# Calculated net spin moment per atom and product of resistivity and mean free path of crystals of two elements

The table lists the net spin moment per atom and product of resistivity and mean free path of 8 crystals of two elements. We calculate all values with PBEsol in VASP 6.6.1.

| crystal | structure | net moment per atom (μB) | resistivity × mean free path (×10⁻¹⁶ Ω m²) |
|---|---|---|---|
| Mn2Sn | P6_3/mmc | 1.95 | 13.82 |
| Al2Co | CdI2 type | 0.13 | 8.67 |
| CoCu2 | I4/mmm | 0.52 | 7.27 |
| CoAu | P4/mmm | 0.86 | 6.80 |
| NiCu | WC type | 0.06 | 6.76 |
| FeW | CsCl type | 0.88 | 6.44 |
| CrP2 | P6/mmm | 0.68 | 5.41 |
| CrFe | CsCl type | 0.91 | 4.90 |

The largest product of resistivity and mean free path belongs to Mn2Sn (13.82 ×10⁻¹⁶ Ω m²) and the smallest product of resistivity and mean free path to CrFe (4.90 ×10⁻¹⁶ Ω m²). No systematic connection between net spin moment per atom and product of resistivity and mean free path appears in these data.